Bulk modulus and volume per atom of crystals of space group Cm

For this part of the report we calculated the bulk modulus and volume per atom of 11 crystals of space group Cm using PET-OMat-S in UPET 0.3.1, and the results are collected in the table.

```
crystal      bulk modulus (GPa)  volume per atom (Å³)
NiPt3Si4                 170.45                 14.54
Y3Sc2InN6                165.04                 13.39
HfTiV2Si8                141.69                 14.27
HfTaSi3Ge                136.19                 16.13
Zn4Al5Au                  68.49                 17.61
In4SbP3                   49.90                 28.76
AlGaIn2Sb4                40.21                 33.24
Mg3Be2CdTe6               38.99                 30.48
GaIn7Sb7P                 38.97                 34.24
NbBiSe4                   14.29                 28.98
BiSb3Te5Se                10.11                 35.07
```

The largest volume per atom we found belongs to BiSb3Te5Se, at 35.07 Å³. The smallest belongs to Y3Sc2InN6, at 13.39 Å³. In general, the volume per atom goes down as the bulk modulus goes up, although not in every case. AlGaIn2Sb4 and NbBiSe4 depart from this pattern. The bulk modulus is higher for AlGaIn2Sb4 (40.21 GPa) than for NbBiSe4 (14.29 GPa), yet the volume per atom of AlGaIn2Sb4, at 33.24 Å³, is larger than the 28.98 Å³ found for NbBiSe4. On average, the volume per atom is 32.83 Å³ for the 4 crystals that contain antimony and 19.34 Å³ for the rest.